# Results for crystals that contain indium: band gaps

Runs in VASP 6.6.1 with G0W0@HSE06 gave the band gaps of the 14 crystals that contain indium listed in the table. The calculations started from structures already relaxed with r2SCAN. Mean atomic masses were taken from the formulas, not from the calculations.

```
crystal,structure,mean atomic mass (u),band gap (eV)
AlInAsP,P3m1,62,1.867
GaIn2Ag3S6,C2/m,68,2.286
TaInO4,P2/c,60,5.798
Sc2GaInN4,Cm,41,2.688
Ga3InP4,P-43m,56,2.289
Ga3InSb4,P-43m,101,0.654
MgIn2Se4,I-42m,81,2.419
Ga3InAs4,P-43m,78,1.167
In2CdGeP4,I-42m,67,1.708
InCu2BTe4,I-4,95,1.613
Ga3In2As5,Imm2,81,1.010
In2TeSe,Fmmm,109,0.614
InCu2BS4,I-4,48,2.341
AlInSbAs,P3m1,85,0.867
```

The largest band gap in the table was found for TaInO4, at 5.798 eV. The smallest band gap was that of In2TeSe, at 0.614 eV. A larger band gap tended to go with a lower mean atomic mass in this table. Against this tendency, the mean atomic mass of MgIn2Se4 (81 u) was higher than that of AlInAsP (62 u), even though MgIn2Se4 had the larger band gap (2.419 eV against 1.867 eV). With one element replaced by the next one down its group, the band gap went down each time (Ga3InP4 2.289 eV, Ga3InAs4 1.167 eV, Ga3InSb4 0.654 eV).